# Values of defect formation energy, maximum shift of a host atom and outward shift of the neighbours in potassium vacancies

The table lists the defect formation energy, maximum shift of a host atom and outward shift of the neighbours of 9 potassium vacancies. All values come from calculations with PBE in VASP 6.6.1.

| crystal | crystal structure | defect | defect formation energy (eV) | max. shift of a host atom (Å) | mean outward shift of neighbours (Å) |
|---|---|---|---|---|---|
| KYPt2P2 | Pmm2 | K vacancy, cell of 23 atoms | 1.41 | 0.212 | -0.11 |
| KNi2Se2 | I4/mmm | K vacancy, cell of 24 atoms | 1.53 | 0.128 | -0.02 |
| KZnP | P6_3/mmc | K vacancy, −1% biaxial strain in the (0001) plane, cell of 23 atoms | 1.61 | 0.073 | 0.00 |
| KMgAs | Pmmn | K vacancy, −3% biaxial strain in the (100) plane, cell of 23 atoms | 1.67 | 0.189 | -0.06 |
| KLuS2 | R-3m | K vacancy, cell of 27 atoms | 3.02 | 0.109 | 0.03 |
| KTaO3 | P4/mmm | K vacancy, −1% biaxial strain in the (001) plane, cell of 29 atoms | 4.08 | 0.033 | 0.02 |
| K2TaNbO6 | Fm-3m | K vacancy, cell of 29 atoms | 4.14 | 0.047 | 0.02 |
| KNiF3 | cubic perovskite | K vacancy, cell of 39 atoms | 4.50 | 0.065 | 0.06 |
| KH3F4 | R-3c | K vacancy, cell of 31 atoms | 7.62 | 0.442 | 0.16 |

The table places the K vacancy in KH3F4 at the top in outward shift of the neighbours with 0.16 Å and the K vacancy in KYPt2P2 at the bottom with -0.11 Å. As a rule, the defect formation energy is higher where the outward shift of the neighbours is larger, with some exceptions. The K vacancy in KLuS2 runs against this trend. Its outward shift of the neighbours is larger than that of the K vacancy in K2TaNbO6 (0.03 Å against 0.02 Å), yet its defect formation energy is lower (3.02 eV against 4.14 eV). The defects considered are neutral. Their energies take the pure elements as the reservoir for exchanged atoms.